For 9 crystals that contain samarium, we calculated the formation energy and volume per atom with PBE in VASP, and the results are listed in the table. Unlike the other columns, the mean atomic mass needs no calculation, since the formula alone fixes it.

```
crystal       structure  formation energy (eV/atom)  mean atomic mass (u)  volume per atom (Å³)
SmFe6S8             R-3                       −0.90                  49.5                 15.69
Sm2Al9Co3          Cmcm                       −0.54                  51.5                 16.17
SmGa3Cu           I-4m2                       −0.44                  84.6                 19.15
Sm5Al4Co2          Pbam                       −0.33                  88.9                 22.53
SmZn2Ni2         P4/nmm                       −0.32                  79.7                 16.54
Sm6InCo2           Immm                       −0.21                 126.1                 26.73
Sm2Ga3Co14B2       C2/m                       −0.15                  64.6                 12.63
Sm7V6Al7          P-3m1                       −0.09                  77.4                 21.31
SmMnC4             Pbam                        0.52                  42.2                  9.48
```

- The volume per atom runs from 9.48 Å³ for SmMnC4 up to 26.73 Å³ for Sm6InCo2.
- In most cases, going to a crystal with a higher mean atomic mass also brings a larger volume per atom.
- A counterexample is SmGa3Cu, which has a higher mean atomic mass than Sm7V6Al7 (84.6 u against 77.4 u) and still a volume per atom that is smaller (19.15 Å³ against 21.31 Å³).

With PBE, calculated volumes usually come out slightly above measured ones. The densities are therefore slightly too low.